# Minimum direct gaps of crystals that contain oxygen

Calculations with LDA, run in GPAW, provide the minimum direct gaps of the 18 crystals that contain oxygen in the table below. PBEsol provides the relaxed crystal structures that these calculations start from. Unlike the other columns, the mean atomic mass comes from the formula alone, not from the calculations.

| crystal | mean atomic mass (u) | minimum direct gap (eV) |
|---|---|---|
| Ta2O5 (Cmmm) | 63 | 2.7 |
| In2Si2O7 (C2/m) | 36 | 2.8 |
| ZrHf3O8 (Pmm2) | 63 | 4.4 |
| SnO2 (P6_222) | 50 | 1.9 |
| SnO2 (Imma) | 50 | 1.7 |
| Rb2CdSe2O6 (R-3m) | 49 | 3.9 |
| BaTiO3 (Amm2) | 47 | 2.4 |
| Li2CO3 (C2/m) | 12 | 4.6 |
| YScAl2O6 (R32) | 28 | 4.0 |
| BaSb2O6 (P-31m) | 53 | 3.1 |
| MgZn3O4 (Cm) | 36 | 1.3 |
| LaTaPb2O6 (C2/m) | 83 | 1.8 |
| NaNbO3 (R-3) | 33 | 4.1 |
| ZrHfO4 (Pc) | 56 | 4.1 |
| SbO2 (C2/c) | 51 | 2.2 |
| KBrO3 (R3m) | 33 | 3.5 |
| Cu2O (Pn-3m) | 48 | 0.6 |
| ZrHfO4 (Cmmm) | 56 | 3.6 |

Knowing the minimum direct gap of a crystal in this table tells us little about its mean atomic mass. The mean minimum direct gap is 4.0 eV among the 3 crystals that contain zirconium, compared with 2.7 eV among the others. The smallest minimum direct gap belongs to Cu2O (0.6 eV), the largest minimum direct gap to Li2CO3 (4.6 eV).